**Table of change in volume per atom, gap between filled and empty levels and distance to the site's neighbours for point defects in crystals that contain niobium**

For 9 point defects in crystals that contain niobium the calculated change in volume per atom, gap between filled and empty levels and distance to the site's neighbours are given below. The calculations used PBEsol and were run in the unnamed plane-wave code.

| crystal | crystal structure | defect | change in volume (%) | gap between filled and empty levels (eV) | mean distance to neighbours (Å) |
|---|---|---|---|---|---|
| K3Ta2NbO9 | P4/mmm | Cl-doped, cell of 60 atoms | 1.900 | 0.000 | 2.403 |
| TaNbP2 | Imm2 | Si-doped, cell of 36 atoms | 0.369 | 0.000 | 2.555 |
| KNbO3 | Amm2 | Sr-doped, cell of 30 atoms | -1.050 | 0.000 | 2.775 |
| Nb2O5 | C2/c | Cu-doped, cell of 42 atoms | -0.509 | 0.081 | 1.974 |
| Y2TaNbO8 | P1 | N-doped, cell of 24 atoms | 1.098 | 0.424 | 2.259 |
| HfNb3O6 | R-3 | Se-doped, cell of 40 atoms | 2.364 | 0.837 | 2.525 |
| NbAlO4 | Pbcn | N-doped, cell of 48 atoms | 0.452 | 0.848 | 2.034 |
| NbGaO4 | P2/c | V-doped, cell of 48 atoms | -0.978 | 2.448 | 1.912 |
| ScNbO4 | P2/c | 12.5% V | -1.050 | 2.652 | 1.918 |

Broadly, a larger distance to the site's neighbours comes with a smaller gap between filled and empty levels in this table, although the pattern is not strict. Se-doped HfNb3O6 and Cu-doped Nb2O5 go against this tendency. Se-doped HfNb3O6 has the larger distance to the site's neighbours (2.525 Å against 1.974 Å), yet its gap between filled and empty levels is larger (0.837 eV against 0.081 eV). Averaged over the 3 crystals that contain tantalum, the gap between filled and empty levels is 0.141 eV. For the rest it is 1.144 eV.